### Films with (110) faces: calculated density of states near the Fermi level and work function

In what follows, 19 films with (110) faces are compared by their density of states near the Fermi level and work function, all calculated with MS2 in GPAW. The crystal structures had been relaxed with PBEsol before these calculations.

| crystal | crystal structure | film | DOS within 0.2 eV of the Fermi level (states/eV per atom) | work function (eV) |
|---|---|---|---|---|
| Al4Cu3Pt2(110) | – | 12 Å, Pt at the surface | 0.3 | 4.820 |
| AlFe(110) | CsCl type | 10.1 Å | 0.4 | 4.604 |
| Ta(110) | bcc | 9.3 Å | 1.3 | 4.875 |
| LiZn(110) | CsCl type | 10.7 Å | 0.4 | 3.599 |
| MgZrInRu(110) | P4mm | 11.6 Å | 0.7 | 4.160 |
| W5Mo2(110) | C2/m | 12.9 Å | 0.7 | 4.587 |
| Al3Pt2Ir5(110) | – | 11 Å, Pt at the surface | 0.5 | 5.686 |
| TiPdSi2(110) | Pmc2_1 | 8.8 Å | 0.5 | 4.472 |
| TaTe3Se(110) | – | 9 Å, Se at the surface | 0.4 | 4.215 |
| Zr2Cu(110) | I4/mmm | 9.0 Å | 1.3 | 3.917 |
| TaTe3S(110) | – | 9 Å, S at the surface | 0.4 | 4.262 |
| AlGaIrRu(110) | P4mm | 6.3 Å | 0.8 | 4.895 |
| TeSe(110) | P4/mmm | 11.6 Å | 0.5 | 4.912 |
| Cu2Au(110) | – | 8 Å, Au at the surface | 0.3 | 5.016 |
| ZrHfRu2(110) | – | 9 Å, Zr at the surface | 0.7 | 4.355 |
| AlCu2Ir(110) | – | 8 Å, Ir at the surface | 0.5 | 5.026 |
| AlIr(110) | – | 11 Å, Al at the surface | 0.3 | 5.146 |
| ZnCu(110) | CsCl type | 12.3 Å | 0.3 | 4.752 |
| HfRu(110) | – | 9 Å, Hf at the surface | 0.6 | 4.491 |

With 5.686 eV, Al3Pt2Ir5(110) has the largest work function in the table, and LiZn(110) has the smallest, at 3.599 eV. Across these crystals, the work function does not follow the density of states near the Fermi level in any evident way. On average, the work function is 5.188 eV for the 4 crystals that contain iridium, against 4.469 eV for the rest.